For 14 crystals that contain indium, the elastic constant C12 and elastic constant C13 are given in the following table. The values were obtained from calculations with MACE-MPA-0 in MACE 0.3.16. The mean atomic mass in the table is not a result of the calculations. It follows directly from the formula.

| crystal | structure | C12 (GPa) | mean atomic mass (u) | C13 (GPa) |
|---|---|---|---|---|
| InB2PN2 | P3m1 | 483.13 | 33 | 64 |
| ScGa2InO6 | P-3m1 | 132.71 | 40 | 120 |
| AlInCu2O4 | P3m1 | 98.74 | 42 | 86 |
| InAgSO | R3m | 85.65 | 68 | 49 |
| In2BP3 | P3m1 | 61.33 | 56 | 50 |
| ScInAg2O4 | P-3m1 | 59.60 | 55 | 67 |
| In2CdGeP4 | I-42m | 57.16 | 67 | 55 |
| AlGa3In4P8 | P3m1 | 57.05 | 59 | 41 |
| Al2In3As4P | R3m | 46.11 | 73 | 36 |
| ZnIn5 | R32 | 40.50 | 107 | 31 |
| KMg2InS4 | I-42m | 38.09 | 41 | 33 |
| InBPN | P3m1 | 36.42 | 43 | 47 |
| Li4In2CoCu | R3m | 27.54 | 47 | 17 |
| In3ICl2 | P-6m2 | 21.19 | 90 | 16 |

Of all crystals in the table, InB2PN2 has the highest elastic constant C12, 483.13 GPa, while In3ICl2 has the lowest elastic constant C12, 21.19 GPa. As a rule, crystals with a higher elastic constant C13 are seen to have a higher elastic constant C12 as well, although there are exceptions. Not all crystals follow the trend, as AlInCu2O4 and InB2PN2 show. The elastic constant C13 is higher for AlInCu2O4 (86 GPa versus 64 GPa), but the elastic constant C12 of AlInCu2O4, 98.74 GPa, is lower than that of InB2PN2, 483.13 GPa. The 3 crystals that contain boron have a mean elastic constant C12 of 193.63 GPa. For the others, a mean of 60.39 GPa is found.